### Calculated mean nearest-neighbour distance, minimum direct gap, surface energy and electron affinity of films with (001) faces

The 13 films with (001) faces in the table are listed with their mean nearest-neighbour distance, minimum direct gap, surface energy and electron affinity. These were obtained from calculations with PBEsol in GPAW 26.7.0.

```
crystal	crystal structure	film	mean nearest-neighbour distance (Å)	minimum direct gap (eV)	surface energy (J/m²)	electron affinity (eV)
CsCl(001)	rock salt	3.4 Å	3.44	4.52	0.1	1.2
CsBr(001)	rock salt	14.4 Å	3.56	4.27	0.1	1.4
CsI(001)	rock salt	7.6 Å	3.76	4.01	0.1	1.5
BaCl2(001)	Pnma	18.7 Å	3.05	5.00	0.3	1.6
LiI(001)	rock salt	14.8 Å	2.89	4.29	0.1	1.7
HfTiO4(001)	P2_1	10.1 Å	1.97	2.68	2.6	1.8
NaBr(001)	rock salt	8.9 Å	2.93	4.26	0.1	2.1
CsSrBr3(001)	Pnma	16.2 Å	3.08	4.18	0.2	2.4
BaSe(001)	rock salt	9.9 Å	3.24	1.81	0.3	2.4
CaBr2(001)	Pnnm	4.3 Å	2.77	4.83	0.2	2.6
MgS(001)	rock salt	7.8 Å	2.54	3.20	0.5	2.8
TiO2(001)	Pnma	9.0 Å	1.84	2.82	0.8	4.0
GaAs(001)	Pa-3	6.9 Å	2.44	1.55	0.4	4.0
```

Crystals with a larger electron affinity mostly have a smaller mean nearest-neighbour distance. BaSe(001) and LiI(001) run against this tendency. BaSe(001) has the larger electron affinity, 2.4 eV against 1.7 eV, but its mean nearest-neighbour distance, 3.24 Å, is larger than the 2.89 Å of LiI(001). The same deviation also occurs for CaBr2(001) and HfTiO4(001). With 2.6 eV, CaBr2(001) has the larger electron affinity of the two (HfTiO4(001): 1.8 eV), yet its mean nearest-neighbour distance of 2.77 Å is larger than the 1.97 Å of HfTiO4(001).